The table lists the calculated minimum direct gap and effective electron mass of 6 crystals of four elements, obtained with PBE+D3(BJ) in Quantum ESPRESSO 7.5. The calculations use structures previously relaxed with PBE.

| crystal | structure | minimum direct gap (eV) | electron mass (mₑ) |
|---|---|---|---|
| CsRbClF | P4mm | 4.837 | 0.47 |
| NaLiBrCl | R3m | 4.486 | 0.39 |
| MgCdC2O6 | R-3 | 4.349 | 0.90 |
| MgZnSi2N4 | P2_1 | 3.892 | 0.35 |
| AlGaCu2S4 | I-4 | 1.014 | 0.17 |
| Zn2Cd2SeS3 | P3m1 | 0.631 | 0.11 |

- Among these crystals, MgCdC2O6 has the largest effective electron mass, at 0.90 mₑ, and Zn2Cd2SeS3 the smallest effective electron mass, at 0.11 mₑ.
- Crystals with a larger minimum direct gap tend to have a larger effective electron mass.
- Against this tendency, CsRbClF has a larger minimum direct gap than MgCdC2O6 (4.837 eV and 4.349 eV) and still a smaller effective electron mass (0.47 mₑ and 0.90 mₑ).